This record gives calculated volume per atom, maximum zone-centre phonon frequency without LO shift and Poisson's ratio for 12 crystals of three elements. The calculations were run in LAMMPS 22 Jul 2025 with Stillinger-Weber. The mean atomic mass was not a result of the calculations. It followed from the chemical formula.

| crystal | structure | volume per atom (Å³) | max. phonon at Γ, no LO shift (cm⁻¹) | Poisson's ratio | mean atomic mass (u) |
|---|---|---|---|---|---|
| Hg4TeSe3 | Cm | 29.469 | 211 | 0.342 | 146 |
| Cd5Te4Se | Imm2 | 32.639 | 233 | 0.292 | 115 |
| Hg2SeS | Pmc2_1 | 26.577 | 342 | 0.340 | 128 |
| ZnCd3Se4 | Cm | 26.383 | 303 | 0.268 | 90 |
| Hg5Te4Se | I-4m2 | 32.538 | 201 | 0.346 | 159 |
| Zn3HgSe4 | P-4m2 | 24.036 | 329 | 0.322 | 89 |
| Hg5TeSe4 | I-4m2 | 29.200 | 213 | 0.342 | 145 |
| Hg5Se2S3 | Cm | 26.276 | 344 | 0.341 | 126 |
| HgCdTe2 | R3m | 33.840 | 198 | 0.323 | 142 |
| Zn2CdTe3 | Cmc2_1 | 30.149 | 273 | 0.318 | 104 |
| Zn4CdS5 | I-4m2 | 20.715 | 464 | 0.344 | 53 |
| Zn5Te3Se2 | R3m | 26.134 | 311 | 0.319 | 87 |

Crystals with a larger volume per atom generally had a lower maximum zone-centre phonon frequency without LO shift. The trend did not hold for Cd5Te4Se compared with Hg4TeSe3. Although Cd5Te4Se had the larger volume per atom (32.639 Å³ versus 29.469 Å³), its maximum zone-centre phonon frequency without LO shift (233 cm⁻¹) was higher than that of Hg4TeSe3 (211 cm⁻¹). The 3 crystals that contain sulfur had a mean maximum zone-centre phonon frequency without LO shift of 383 cm⁻¹, the others one of 252 cm⁻¹. The upper end of the maximum zone-centre phonon frequency without LO shift range was 464 cm⁻¹, for Zn4CdS5. The lower end was 198 cm⁻¹, for HgCdTe2.